### Crystals of space group Cm: calculated effective hole mass and band gap

Using CP2K at the PBEsol level, I obtained the effective hole mass and band gap for 11 crystals of space group Cm, as tabulated below. Before these calculations, I relaxed the crystal structures with a different method, r2SCAN.

| crystal | hole mass (mₑ) | band gap (eV) |
|---|---|---|
| ZrHfGe2O8 | 2.3 | 3.541 |
| Ta4Nb2O15 | 1.9 | 2.742 |
| ZrHfTi2O8 | 1.7 | 2.659 |
| Pb4TeSO10 | 1.6 | 1.650 |
| Zr3Hf3SN6O2 | 0.7 | 1.255 |
| Al2In3As3P2 | 0.1 | 0.755 |
| CdCu2SiSeS3 | 0.4 | 0.737 |
| Zn4TeSe2S | 0.2 | 0.694 |
| CdHg3Pb2Te4Se2 | 0.5 | 0.475 |
| ZnCd6Te6Se | 0.1 | 0.474 |
| Hg2PbTe2Se | 0.5 | 0.347 |

The 5 crystals that contain oxygen have a mean effective hole mass of 1.6 mₑ, against 0.3 mₑ for the rest. I observe a tendency for the band gap to increase along with the effective hole mass, with some exceptions. Compare Hg2PbTe2Se and Al2In3As3P2. The effective hole mass of Hg2PbTe2Se is larger (0.5 mₑ against 0.1 mₑ), but its band gap is smaller (0.347 eV against 0.755 eV), contrary to the tendency.